**Calculated minimum direct gaps for crystals that contain titanium**

Using VASP with PBE0, we computed the minimum direct gaps of 11 crystals that contain titanium. The table summarizes the results. Geometries were relaxed with PBEsol before the runs reported here. The mean atomic mass is not a calculated result but follows from the formula.

| crystal | structure | minimum direct gap (eV) | mean atomic mass (u) |
|---|---|---|---|
| Ti4PdPt3Sn4 | P-43m | 1.8 | 113 |
| Ti4PdPt3Ge4 | P-43m | 2.1 | 98 |
| Ti4PdPt3Si4 | P-43m | 2.3 | 83 |
| Ba2TiPbO6 | P4mm | 3.7 | 63 |
| CsTiTlF6 | P3m1 | 6.2 | 55 |
| Ba3Ti2SnO9 | P4/mmm | 4.1 | 51 |
| ZrTiSn2O6 | P4mm | 3.8 | 47 |
| ZrTiCd2O6 | R3 | 4.7 | 46 |
| BaSrTi2O6 | P4mm | 4.4 | 42 |
| Ca2TiSnO6 | P4/mmm | 4.7 | 34 |
| Ti3GeO8 | P3m1 | 5.8 | 29 |

Across the table, minimum direct gap and mean atomic mass mostly move in opposite directions, a larger minimum direct gap usually meaning a lower mean atomic mass. CsTiTlF6 runs against this trend: its minimum direct gap is larger than that of BaSrTi2O6 (6.2 eV against 4.4 eV), yet its mean atomic mass, at 55 u, is higher than the 42 u of BaSrTi2O6. Down the group, the minimum direct gap falls at every step: Ti4PdPt3Si4 2.3 eV, Ti4PdPt3Ge4 2.1 eV, Ti4PdPt3Sn4 1.8 eV. As with all such calculations, it remains open whether all of these crystals can be made. Several exist only on paper.